### Computed density, lattice parameter c and mean nearest-neighbour distance, crystals of space group Cc that contain arsenic

The table lists the density, lattice parameter c and mean nearest-neighbour distance of 14 crystals of space group Cc that contain arsenic, calculated with GFN1-xTB in tblite 0.8.0. No calculation is needed for the mean atomic mass, which follows from the formula.

| crystal | density (g/cm³) | c (Å) | mean nearest-neighbour distance (Å) | mean atomic mass (u) |
|---|---|---|---|---|
| Al3AsP2 | 2.81 | 6.804 | 2.39 | 36 |
| Al2AsP | 3.09 | 6.806 | 2.38 | 40 |
| Al3As2P | 3.37 | 6.809 | 2.38 | 44 |
| GaAl3As4 | 4.20 | 6.892 | 2.42 | 56 |
| Al2GaAs3 | 4.30 | 6.912 | 2.43 | 58 |
| GaAlAs2 | 4.49 | 7.711 | 2.44 | 62 |
| Ga3As2P | 4.60 | 7.013 | 2.46 | 65 |
| Ga2InAsP2 | 4.58 | 7.019 | 2.44 | 65 |
| Ga3AlAs4 | 4.75 | 7.774 | 2.46 | 67 |
| AlGaInAs3 | 5.14 | 7.066 | 2.43 | 73 |
| In5AsP3N | 5.10 | 7.086 | 2.45 | 76 |
| Ga3InAs4 | 5.34 | 7.882 | 2.48 | 78 |
| In4AsP3 | 4.83 | 8.168 | 2.59 | 78 |
| In3AsP2 | 4.93 | 7.350 | 2.59 | 80 |

As a rule, the mean nearest-neighbour distance is larger for the crystals whose lattice parameter c is larger. One exception is GaAlAs2 against Ga3As2P: GaAlAs2 has the larger lattice parameter c (7.711 Å against 7.013 Å), yet its mean nearest-neighbour distance is smaller (2.44 Å against 2.46 Å). The comparison of Ga3AlAs4 with In3AsP2 gives another exception. The values of lattice parameter c are 7.774 Å for Ga3AlAs4 and 7.350 Å for In3AsP2, and those of mean nearest-neighbour distance are 2.46 Å and 2.59 Å. The lattice parameter c of Ga3AlAs4 is thus larger, while its mean nearest-neighbour distance is smaller. The lattice parameter c is largest for In4AsP3, at 8.168 Å, and smallest for Al3AsP2, at 6.804 Å.